Crystals of space group Immm: volume per atom, density, formation energy and Debye temperature

I ran PBE calculations in VASP for 13 crystals of space group Immm, and the table gives the resulting volume per atom, density, formation energy and Debye temperature.

| crystal | volume per atom (Å³) | density (g/cm³) | formation energy (eV/atom) | elastic Debye temperature (K) |
|---|---|---|---|---|
| ZrHf3O8 | 12.79 | 8.2 | -3.512 | 499.5 |
| Hf2GeSnO8 | 11.96 | 7.8 | -2.550 | 513.7 |
| Mg4ZnO5 | 9.71 | 4.2 | -2.446 | 774.0 |
| TiSiSn2O8 | 10.94 | 5.6 | -2.143 | 642.0 |
| YSc2N3 | 12.63 | 4.8 | -1.802 | 748.4 |
| Zr2HfN3 | 11.98 | 9.3 | -1.766 | 583.6 |
| ZrTi2N3 | 10.52 | 6.0 | -1.694 | 779.3 |
| TaVB4 | 8.63 | 8.8 | -0.684 | 804.9 |
| Pb5Se4S | 29.46 | 7.8 | -0.562 | 201.7 |
| MgTiB4 | 9.02 | 3.5 | -0.525 | 1129.9 |
| Mg6SiGe2 | 21.80 | 2.7 | -0.234 | 473.2 |
| Al2CuAg2 | 15.90 | 7.0 | -0.032 | 312.4 |
| Pt2Os | 15.08 | 21.3 | 0.145 | 332.6 |

Pb5Se4S shows the lowest Debye temperature (201.7 K), and MgTiB4 the highest (1129.9 K). As a rule, though not without exceptions, a higher Debye temperature goes together with a smaller volume per atom in this table. Compare YSc2N3 with Hf2GeSnO8. The Debye temperature is 748.4 K for YSc2N3 and 513.7 K for Hf2GeSnO8, so it is higher for YSc2N3, yet the volume per atom of YSc2N3, 12.63 Å³, is larger than the 11.96 Å³ of Hf2GeSnO8. A mean Debye temperature of 850.4 K is found for the 3 crystals that contain titanium, compared with 524.4 K for the remainder. The densities from PBE are usually slightly too low, since its volumes are slightly larger than measured.